For 6 crystals of space group P6_3/mmc that contain carbon, we calculated the density of states near the Fermi level, lattice parameter c and mean nearest-neighbour distance with PW91, using SIESTA, and gathered the results in the table.

| crystal | DOS within 0.2 eV of the Fermi level (states/eV per atom) | c (Å) | mean nearest-neighbour distance (Å) |
|---|---|---|---|
| Nb2SnC | 0.452 | 13.94 | 2.409 |
| Zr2SnC | 0.400 | 14.76 | 2.520 |
| Hf2SnC | 0.381 | 14.53 | 2.488 |
| Zr2AlC | 0.336 | 14.62 | 2.491 |
| Zr2TlC | 0.309 | 15.14 | 2.537 |
| Zr2InC | 0.287 | 15.12 | 2.530 |

Here lattice parameter c and mean nearest-neighbour distance line up perfectly. Rank the crystals by one, and you get the same ranking by the other. The 3 crystals that contain tin have a mean lattice parameter c of 14.41 Å, compared with 14.96 Å for the rest. No crystal in the table exceeds the lattice parameter c of Zr2TlC, at 15.14 Å, and none falls below that of Nb2SnC, at 13.94 Å.